Crystals of space group I4/mmm compared by band gap, effective hole mass and effective electron mass

We calculated the band gap, effective hole mass and effective electron mass of 6 crystals of space group I4/mmm with PBEsol in SIESTA, and the results are listed below. The structures used here come from an earlier relaxation with r2SCAN. The mean atomic mass is fixed by the formula, so it is not a calculated result like the rest.

| crystal | mean atomic mass (u) | band gap (eV) | hole mass (mₑ) | electron mass (mₑ) |
|---|---|---|---|---|
| MnIn2F4 | 51.5 | 0.40 | 1.166 | 0.4 |
| Cs2AgBiI4Br2 | 125.0 | 0.88 | 0.356 | 0.2 |
| Cs2AgBiI2Br4 | 115.6 | 0.96 | 0.340 | 0.3 |
| In2CdF4 | 59.7 | 2.38 | 2.485 | 0.5 |
| Sr2SnO4 | 51.1 | 2.64 | 1.323 | 0.3 |
| Sr3Hf2O7 | 61.0 | 3.58 | 1.348 | 0.5 |

The effective electron mass and the effective hole mass mostly go up together in this table: a larger effective electron mass usually comes with a larger effective hole mass. Not all crystals follow this pattern. The effective electron mass is larger for MnIn2F4 (0.4 mₑ) than for Sr2SnO4 (0.3 mₑ), whereas the effective hole mass of MnIn2F4 (1.166 mₑ) is smaller than that of Sr2SnO4 (1.323 mₑ).

Band gaps from PBEsol are typically smaller than measured band gaps.